Elastic constant C13, elastic constant C33, Young's modulus and elastic constant C44 of crystals of two elements

Below are 10 crystals of two elements. For each one the table gives the elastic constant C13, elastic constant C33, Young's modulus and elastic constant C44, as calculated with revPBE+D3(BJ) in CP2K 2026.2.

```
crystal,structure,C13 (GPa),C33 (GPa),Young's modulus (GPa),C44 (GPa)
InSe,P6_3/mmc,16.33,42,40,11
Bi2Se3,R-3m,32.30,62,74,41
InN,wurtzite,82.48,211,132,44
AlSb,wurtzite,28.22,123,78,24
ZnO,wurtzite,98.44,201,100,32
GaN,wurtzite,88.29,373,262,89
InTe,P6_3/mmc,12.99,48,38,11
BN,wurtzite,48.48,1072,899,347
AlN,wurtzite,104.32,367,314,118
Bi2Te3,R-3m,29.20,54,66,41
```

On the whole, Young's modulus and elastic constant C33 go together here: where the Young's modulus is higher, the elastic constant C33 is usually higher too. Counterexample: InSe, Young's modulus 40 GPa, elastic constant C33 42 GPa, against InTe, Young's modulus 38 GPa, elastic constant C33 48 GPa. The Young's modulus is higher for InSe, the elastic constant C33 lower. With one element replaced by its heavier group neighbour at each step, the Young's modulus drops throughout: BN 899 GPa, AlN 314 GPa, GaN 262 GPa, InN 132 GPa. Of the crystals listed, 4 contain nitrogen. Their mean Young's modulus is 402 GPa, while the others have a mean of 66 GPa.